The values in the table were obtained from PBEsol calculations in VASP 6.6.1 and cover the density of states near the Fermi level, formation energy and mean nearest-neighbour distance of 11 crystals of space group C2/m.

| crystal | DOS within 0.2 eV of the Fermi level (states/eV per atom) | formation energy (eV/atom) | mean nearest-neighbour distance (Å) |
|---|---|---|---|
| Ni6Pt | 1.637 | -0.0089 | 2.45 |
| Hf4CdPt | 0.609 | -0.4013 | 2.90 |
| Ni3Ag2Sn2 | 0.609 | 0.0387 | 2.55 |
| CaZrCo4Si4 | 0.545 | -0.7654 | 2.35 |
| TiO | 0.393 | -2.6789 | 2.02 |
| Ti2WSi6 | 0.393 | -0.4900 | 2.61 |
| Zn2Al3 | 0.355 | 0.0241 | 2.78 |
| TaNb3C4 | 0.354 | -0.6523 | 2.22 |
| Mo2S3O3 | 0.340 | -0.9907 | 2.05 |
| Zr3Hf2N5 | 0.320 | -1.9796 | 2.24 |
| Hf3Nb2N5 | 0.314 | -1.7019 | 2.20 |

A larger mean nearest-neighbour distance tended to go with a higher formation energy in this set. Against this tendency, Hf4CdPt had a larger mean nearest-neighbour distance than Ni3Ag2Sn2 (2.90 Å against 2.55 Å) but a formation energy that was lower (-0.4013 eV/atom against 0.0387 eV/atom). Although their mean nearest-neighbour distance was almost equal, at 2.22 Å for TaNb3C4 and 2.24 Å for Zr3Hf2N5, the formation energy differed clearly, with -0.6523 eV/atom for TaNb3C4 and -1.9796 eV/atom for Zr3Hf2N5.